For 8 crystals of space group Pmmn, the lattice parameter b, volume per atom and density were calculated with r2SCAN+SOC, using the unnamed plane-wave code, and are collected in the following table.

| crystal | b (Å) | volume per atom (Å³) | density (g/cm³) |
|---|---|---|---|
| AgPt | 4.75 | 16.19 | 15.5 |
| AgAu | 4.80 | 17.32 | 14.6 |
| Hf2CN | 4.57 | 12.03 | 13.2 |
| TiTaC2 | 4.40 | 10.64 | 9.9 |
| Ag3Sn | 6.00 | 18.80 | 9.8 |
| Nb2CN | 4.43 | 11.05 | 8.0 |
| Zr2CN | 4.64 | 12.58 | 6.9 |
| Ti2CN | 4.27 | 9.79 | 5.2 |

The largest lattice parameter b in the table is found for Ag3Sn (6.00 Å), and the smallest for Ti2CN (4.27 Å). When the crystals are sorted by lattice parameter b, they stand in exactly the same order as when sorted by volume per atom, without exception.

The 5 crystals that contain carbon have a mean lattice parameter b of 4.46 Å, and the others one of 5.18 Å. When one element is exchanged for heavier members of the same group, as in Ti2CN 4.27 Å, Zr2CN 4.64 Å, Hf2CN 4.57 Å, the lattice parameter b does not rise or fall throughout.